For 8 crystals that contain tellurium, the minimum direct gap and elastic constant C11 were calculated with LDA, using VASP 6.6.1, and are listed below. The mean atomic mass requires no calculation. It is fixed by the formula.

```
crystal       structure  minimum direct gap (eV)  mean atomic mass (u)  C11 (GPa)
Cs2Te      antifluorite                     2.35                131.14         19
K2TeCl6           Fm-3m                     2.51                 46.50         33
MoTeSe            P-6m2                     0.72                100.84        168
Li5AlTeN2        P4/mmm                     0.50                 24.14         82
Cs2TeCl6          Fm-3m                     2.60                 67.35         29
MgCdTe2            P3m1                     1.29                 97.98         61
Rb2TeCl6          Fm-3m                     2.54                 56.80         32
CdTe        zinc blende                     0.63                120.00         58
```

Crystals with a higher elastic constant C11 tend to have a smaller minimum direct gap. Rb2TeCl6 and Cs2Te depart from this tendency. The elastic constant C11 of Rb2TeCl6 is higher (32 GPa against 19 GPa), but its minimum direct gap is larger (2.54 eV against 2.35 eV). A mean elastic constant C11 of 31 GPa is found for the 3 crystals that contain chlorine, compared with 78 GPa for the rest.